**Films that contain nitrogen compared by ionisation energy, electron affinity and minimum direct gap**

The table below lists 17 films that contain nitrogen with their ionisation energy, electron affinity and minimum direct gap, all of them calculated with PBEsol in GPAW.

```
crystal,crystal structure,film,ionisation energy (eV),electron affinity (eV),minimum direct gap (eV)
SiGeN2O(010),Cm,4.5 Å,6.149,5.4,0.82
NaNO2(010),Imm2,8.1 Å,6.135,4.3,1.86
GaInN2(11-20),P3m1,6.7 Å,5.591,4.6,0.99
MgSiN2(010),Pna2_1,9.7 Å,5.542,2.6,3.18
ZnSnN2(11-20),P3m1,5.1 Å,5.418,5.1,0.34
In3AsN2(100),Imm2,3.7 Å,5.258,3.8,1.67
AlBN2(11-20),–,"8 Å, Al at the surface",5.063,2.7,2.59
Ga2AsN(11-20),P3m1,5.4 Å,5.052,4.5,0.99
AlN(001),rock salt,8.1 Å,4.888,1.5,3.34
Al4N3F3(100),C2,12.2 Å,4.808,3.2,1.67
Ti2N2O(110),Cmc2_1,15.4 Å,4.689,2.6,2.17
YIn2N3(010),Immm,9.6 Å,4.105,3.6,0.46
ScAlN2(001),I4_1/amd,8.4 Å,3.848,2.6,1.24
YScAlN3(11-20),P3m1,8.0 Å,3.211,2.5,0.94
ScAl2B3N6(11-20),–,"8 Å, Sc at the surface",3.204,1.3,1.91
Sc2Al3B5N10(11-20),–,"7 Å, Sc at the surface",3.098,1.3,1.77
Ca3BN3(110),P4/mmm,5.0 Å,2.914,2.0,0.92
```

The electron affinity and the ionisation energy go the same way on the whole, in that the larger the one, the higher the other, as a rule rather than without fail. Compare Ga2AsN(11-20) with MgSiN2(010). The electron affinity is larger for Ga2AsN(11-20) (4.5 eV against 2.6 eV), but the ionisation energy of Ga2AsN(11-20) is lower (5.052 eV against 5.542 eV). SiGeN2O(010) comes out with the highest ionisation energy in the table, 6.149 eV, while Ca3BN3(110) has the lowest, 2.914 eV.